The formation energy and Fermi velocity of crystals of space group P3m1

For 10 crystals of space group P3m1, the formation energy and Fermi velocity were calculated with PBEsol using Quantum ESPRESSO, and the results are given in the following table.

```
crystal   formation energy (eV/atom)  mean Fermi velocity (×10⁵ m/s)
OsPbAsP                         0.26                             4.6
GaAuSe2                        -0.18                             3.3
AlCoNi                         -0.13                             2.3
LiCuO2                         -0.99                             1.3
AlCoAg2                         0.05                             3.8
MnCoPt2                         0.04                             2.9
FeCuSbAs                        0.01                             3.6
BSbN2                           0.26                             4.5
NiPtRh2                         0.06                             2.6
Fe2PdPt                         0.01                             3.1
```

The table showed a tendency for the Fermi velocity to be higher in crystals where the formation energy was higher. Compared with FeCuSbAs, NiPtRh2 had a higher formation energy, 0.06 eV/atom against 0.01 eV/atom, and yet a lower Fermi velocity, 2.6 ×10⁵ m/s against 3.6 ×10⁵ m/s, contrary to the tendency.